Table: minimum direct gaps of crystals of three elements

Entries: 18 crystals of three elements. Columns: minimum direct gaps, as calculated with rVV10 in Quantum ESPRESSO 7.5. The crystal structures had been relaxed with PBE+D3(BJ) before these calculations. The mean atomic mass is not a calculated result. It follows from the formula.

| crystal | structure | minimum direct gap (eV) | mean atomic mass (u) |
|---|---|---|---|
| CaClF | P3m1 | 4.875 | 31.5 |
| ScAlCl6 | R3 | 3.771 | 35.6 |
| AlB3N4 | P-6m2 | 3.514 | 14.4 |
| ScGaCl6 | R3 | 3.185 | 40.9 |
| HfSnO4 | P-3m1 | 2.183 | 60.2 |
| MoSeS | P-3m1 | 1.589 | 69.0 |
| WMo3S8 | P-6m2 | 1.580 | 60.7 |
| WMoS4 | P-6m2 | 1.549 | 68.0 |
| W3MoS8 | Imm2 | 1.505 | 75.3 |
| PtSnS4 | P3m1 | 1.317 | 73.7 |
| Mo2Se3S | P3m1 | 1.200 | 76.8 |
| InSbS3 | C2/m | 1.184 | 66.6 |
| Mo2SeS3 | Pmm2 | 1.157 | 61.2 |
| Hg2GeO4 | Fddd | 0.938 | 76.8 |
| MoSeS | P-6m2 | 0.878 | 69.0 |
| TiSnS4 | P3m1 | 0.575 | 49.1 |
| Bi2TeSe2 | R-3m | 0.461 | 140.7 |
| GaInSe2 | P-3m1 | 0.258 | 85.6 |

The minimum direct gap spans 0.258 eV (GaInSe2) to 4.875 eV (CaClF). Crystals with a higher mean atomic mass mostly have a smaller minimum direct gap. Not every pair follows this. For W3MoS8 the mean atomic mass is 75.3 u, for TiSnS4 it is 49.1 u, yet the minimum direct gap of W3MoS8, at 1.505 eV, is larger than the 0.575 eV of TiSnS4. Crystals that contain chlorine, 3 in all, show a mean minimum direct gap of 3.944 eV. For the others the mean is 1.326 eV.